**Films that contain manganese compared by work function and maximum atomic spin moment**

This table covers 11 films that contain manganese. Its columns hold the work function and maximum atomic spin moment, which we obtain from r2SCAN calculations in the unnamed code. The structures come from an earlier relaxation with PBEsol.

```
crystal,crystal structure,film,work function (eV),max. spin moment of an atom (μB)
Mn5Fe3Os2B10(100),–,"7 Å, Os at the surface",4.888,2.906
Mn5Fe3Ru2B10(100),–,"7 Å, Ru at the surface",4.762,2.869
MnFeCo(010),–,"8 Å, Mn at the surface",4.701,3.490
Mn2PtIr(001),C2/m,4.3 Å,4.635,3.840
MnCo2Si(110),Heusler,7.9 Å,4.633,3.595
MnFeNiPt(110),P4mm,5.7 Å,4.631,4.106
MnGaNi2(100),I4/mmm,7.5 Å,4.464,4.043
Mn2Fe3Co5Ni5(010),–,"9 Å, Mn at the surface",4.369,3.736
Mn3Co3H2F10(100),–,"10 Å, H at the surface",4.253,4.236
Mn2Fe3Co4Ni6(100),–,"11 Å, Mn at the surface",4.210,3.816
LiMnPd2(110),Heusler,4.3 Å,4.095,4.163
```

The maximum atomic spin moment is largest for Mn3Co3H2F10(100) and smallest for Mn5Fe3Ru2B10(100): 4.236 μB against 2.869 μB. On the whole, the crystals with the larger work function have the smaller maximum atomic spin moment. The tendency fails for MnFeNiPt(110) against Mn2Fe3Co4Ni6(100): the work function of MnFeNiPt(110) is larger (4.631 eV versus 4.210 eV), and still its maximum atomic spin moment is larger (4.106 μB versus 3.816 μB).